We calculate the density, formation energy, band gap and mean nearest-neighbour distance of 12 crystals of three elements with PBEsol, using ABINIT 10.8.3, and collect the values in the table below.

```
crystal,structure,density (g/cm³),formation energy (eV/atom),band gap (eV),mean nearest-neighbour distance (Å)
CuAgPt,half-Heusler,12.531,0.3039,0.000,2.5078
HfTiN2,P-6m2,10.176,-1.8558,0.000,2.1679
WGeTe8,P422,6.828,0.1197,0.000,2.8429
Sc3Al2N5,Immm,4.275,-1.7577,0.532,2.1043
VAlS4,I-4,2.553,-0.7281,0.644,2.1709
Au3AsS3,R3c,8.774,-0.0649,1.154,2.3080
KAgCl2,Cm,2.841,-1.1109,1.978,2.6428
HfSnO4,I4_1/amd,7.767,-2.3949,2.449,1.9695
Al2CdS4,I-4,3.155,-0.9757,2.809,2.3009
HfTiO4,C2/m,6.424,-3.3596,2.817,1.9572
Al6WO12,R-3,5.188,-2.8090,3.207,1.8680
YScO3,R-3,4.720,-3.6013,4.443,2.1000
```

- The mean nearest-neighbour distance ranges from 1.8680 Å for Al6WO12 to 2.8429 Å for WGeTe8.
- Crystals with a larger mean nearest-neighbour distance tend to have a higher formation energy as well, though the relation is not strict.
- Compared with VAlS4, KAgCl2 has a larger mean nearest-neighbour distance, 2.6428 Å against 2.1709 Å, but a formation energy that is lower, -1.1109 eV/atom against -0.7281 eV/atom.